# Computed density and volume per atom for a set of crystals that contain selenium

The table below lists the density and volume per atom of 8 crystals that contain selenium, all calculated with r2SCAN+D3(BJ) in the unnamed code.

| crystal | density (g/cm³) | volume per atom (Å³) |
|---|---|---|
| Ba3SrH6Se12N2 (P-6) | 4.4 | 23.367 |
| Si4Se7S (P3m1) | 4.6 | 21.077 |
| GaCuSe2 (I-42d) | 5.6 | 21.454 |
| ZrSe3 (P2_1/m) | 5.7 | 23.975 |
| Zr2HfTe2Se2S2 (C2) | 5.7 | 27.118 |
| Al3Tl3TeSe5 (Cm) | 5.8 | 28.815 |
| Te2Se (C2) | 5.9 | 31.458 |
| Bi2Te2Se (Cm) | 7.5 | 33.467 |

The density and the volume per atom broadly go together: where the density is higher, the volume per atom is usually larger as well. A counterexample is provided by Si4Se7S and Ba3SrH6Se12N2. With a density of 4.6 g/cm³, Si4Se7S lies above Ba3SrH6Se12N2 at 4.4 g/cm³, but its volume per atom, at 21.077 Å³, is smaller than the 23.367 Å³ found for Ba3SrH6Se12N2. Density is the mean atomic mass divided by the volume per atom. With the mass in u and the volume in Å³, multiplying by 1.6605 gives the density in g/cm³. A useful split is between the 4 crystals that contain tellurium and the others. The mean volume per atom is 30.215 Å³ for the former and 22.468 Å³ for the latter. Although GaCuSe2 and Zr2HfTe2Se2S2 share nearly the same density (5.6 g/cm³ versus 5.7 g/cm³), they differ clearly in volume per atom, at 21.454 Å³ and 27.118 Å³. In this set, no crystal exceeds Bi2Te2Se in volume per atom (33.467 Å³), and none falls below Si4Se7S (21.077 Å³).